Crystals of space group R3m compared by Drude plasma energy, shear modulus and elastic constant C13

We calculated the Drude plasma energy, shear modulus and elastic constant C13 of 11 crystals of space group R3m with PBEsol, using the unnamed plane-wave code, and collect the values below.

| crystal | Drude plasma energy (eV) | shear modulus (GPa) | C13 (GPa) |
|---|---|---|---|
| InAuTe2 | 1.9 | 12.0 | 29.2 |
| VMoC2 | 4.6 | 47.0 | 203.9 |
| TiNbN2 | 4.9 | 64.8 | 192.1 |
| TaGeC2 | 4.1 | 85.0 | 87.8 |
| WGeC2 | 3.9 | 91.4 | 108.4 |
| NbVPC | 4.2 | 112.6 | 181.6 |
| WSiC2 | 3.6 | 114.8 | 125.7 |
| V2AlC | 4.1 | 139.1 | 106.1 |
| TiVMoC2 | 4.2 | 141.8 | 156.2 |
| TaVMoC2 | 5.5 | 146.3 | 218.2 |
| TaNbMoC2 | 5.6 | 150.8 | 205.8 |

The table shows a tendency for the Drude plasma energy to rise along with the elastic constant C13. An exception appears between WSiC2 (elastic constant C13 125.7 GPa, Drude plasma energy 3.6 eV) and TaGeC2 (elastic constant C13 87.8 GPa, Drude plasma energy 4.1 eV). The elastic constant C13 is higher for WSiC2, but its Drude plasma energy is lower.